## Computed maximum gap near the Fermi level and maximum atomic spin moment for point defects in crystals that contain aluminium

For 6 point defects in crystals that contain aluminium, I ran revPBE calculations in GPAW and collected the maximum gap near the Fermi level and maximum atomic spin moment in the table below. The crystal structures were relaxed with PBEsol beforehand, and these calculations use those geometries.

```
crystal,crystal structure,defect,max. gap near the Fermi level (eV),max. spin moment of an atom (μB)
YAl3O6,R3,"Hf-doped, cell of 40 atoms",4.714,0.485
ScAl2GaO6,Cm,"Al vacancy (site 1 of 2), cell of 29 atoms",3.642,0.455
ScAlIn2O6,R3,"In vacancy (site 2 of 2), cell of 39 atoms",2.724,0.266
AlN,Cmc2_1,"12.5% Cd, +3% biaxial strain in the (10-10) plane",2.583,0.104
Al4C3,R-3m,"Al vacancy (site 1 of 2), cell of 27 atoms",0.476,0.091
Al2InP3,Imm2,"P vacancy (next to 3 Al and 1 In), cell of 29 atoms",0.703,0.062
```

Of all entries, Hf-doped YAl3O6 has the largest maximum gap near the Fermi level (4.714 eV), while the maximum gap near the Fermi level of the Al vacancy in Al4C3 is smallest (0.476 eV). There is a tendency for the maximum gap near the Fermi level to be larger where the maximum atomic spin moment is larger. Compare the Al vacancy in Al4C3 with the P vacancy in Al2InP3: at 0.091 μB against 0.062 μB, the maximum atomic spin moment of the Al vacancy in Al4C3 is larger, while its maximum gap near the Fermi level of 0.476 eV is smaller than the 0.703 eV of the P vacancy in Al2InP3. Of these crystals, 3 contain oxygen. Their mean maximum gap near the Fermi level is 3.693 eV, while the others have a mean of 1.254 eV.